We calculated the density and minimum direct gap of 12 crystals that contain germanium with PBEsol. The runs were done in GPAW. The table below collects the results. The mean atomic mass column requires no calculation. The formula alone determines it.

| crystal | structure | density (g/cm³) | minimum direct gap (eV) | mean atomic mass (u) |
|---|---|---|---|---|
| Si3GeO8 | P321 | 2.41 | 4.560 | 23.7 |
| TiGeO4 | P6_3mc | 2.22 | 4.374 | 30.7 |
| Ba2MgGe2O7 | P-42_1m | 4.72 | 3.745 | 46.4 |
| RbGeCl3 | P2_1/m | 2.95 | 3.506 | 52.9 |
| ZnCdGe2O6 | R3 | 6.54 | 2.035 | 41.9 |
| Ag2GePbO4 | Ama2 | 7.87 | 1.440 | 69.9 |
| GeSnSe4 | I-4 | 4.93 | 1.149 | 84.5 |
| Si8Ge7C | C2 | 3.94 | 0.323 | 46.6 |
| Rb2Ge2Br3Cl3 | P-4m2 | 3.68 | 0.312 | 66.2 |
| GeSn5N8 | Pm | 5.93 | 0.279 | 55.6 |
| Ge3Sn3Te3SeS2 | Cm | 6.00 | 0.194 | 91.7 |
| CsNaGeBr6 | F-43m | 3.70 | 0.193 | 78.7 |

At 4.560 eV, Si3GeO8 shows the largest minimum direct gap of the set. CsNaGeBr6 shows the smallest, with 0.193 eV. Crystals with a larger minimum direct gap tend to have a lower mean atomic mass. The trend is not strict. GeSnSe4 and GeSn5N8 form an exception. GeSnSe4 leads in minimum direct gap, with 1.149 eV against 0.279 eV. Its mean atomic mass is higher nonetheless, with 84.5 u against 55.6 u. Averaged over the 5 crystals that contain oxygen, the minimum direct gap is 3.231 eV. The other crystals give a mean of 0.851 eV.